## Crystals of space group Im-3 that contain antimony: calculated volume per atom and formation energy

The table below lists the volume per atom and formation energy of 8 crystals of space group Im-3 that contain antimony, calculated with PBE in VASP. Unlike the other columns, the mean atomic mass is obtained from the formula rather than from the calculations.

```
crystal    volume per atom (Å³)  mean atomic mass (u)  formation energy (eV/atom)
KCr4Sb12                   25.8                 100.5                      -0.021
KFe4Sb12                   23.1                 101.4                      -0.092
KCo4Sb12                   22.9                 102.1                      -0.209
CoSb3                      23.6                 106.1                      -0.185
NdFe4Sb12                  22.8                 107.6                      -0.193
RhSb3                      25.7                 117.0                      -0.393
LaRu4Sb12                  24.3                 117.9                      -0.348
EuOs4Sb12                  24.6                 139.6                      -0.151
```

Of all entries, KCr4Sb12 shows the largest volume per atom and NdFe4Sb12 the smallest, with values of 25.8 Å³ and 22.8 Å³. The formation energy and the volume per atom show no clear relation in this table.

With PBE, calculated volumes are usually slightly too large, and the densities correspondingly slightly too low.